### Results for crystals that contain iron: maximum atomic spin moments

For 11 crystals that contain iron I computed the maximum atomic spin moments with HSE06 in VASP. The table gives the results. All structures come from an earlier relaxation with rev-vdW-DF2. I list the mean atomic mass for reference. It comes from the formula, not from the calculations.

\begin{tabular}{lrr}
\hline
crystal & max. spin moment of an atom (μB) & mean atomic mass (u) \\
\hline
FeTe (Cmme) & 3.065 & 92 \\
FeTe (rock salt) & 3.463 & 92 \\
FeCl2 (R-3m) & 3.661 & 42 \\
FeClO (P2/c) & 4.111 & 36 \\
FeSe (Cmme) & 3.066 & 67 \\
Fe2AsI (R3m) & 3.135 & 78 \\
CdFeO2 (P4/mmm) & 3.674 & 50 \\
VFeBr6 (R3) & 4.019 & 73 \\
FeTe (NiAs type) & 2.851 & 92 \\
BiFeO3 (P4mm) & 4.086 & 63 \\
FeI2 (CdI2 type) & 3.571 & 103 \\
\hline
\end{tabular}

As a tendency, the crystals whose mean atomic mass is higher have a smaller maximum atomic spin moment. An exception to this tendency: FeI2 has a mean atomic mass of 103 u, above the 67 u of FeSe, but its maximum atomic spin moment (3.571 μB) is larger than that of FeSe (3.066 μB). I also see the tendency broken for VFeBr6 against FeCl2. With 73 u, VFeBr6 has a higher mean atomic mass than FeCl2 (42 u), while its maximum atomic spin moment (4.019 μB) is larger than that of FeCl2 (3.661 μB). Split by whether they contain oxygen, the crystals give mean maximum atomic spin moments of 3.957 μB (the 3 that do) and 3.354 μB (the rest).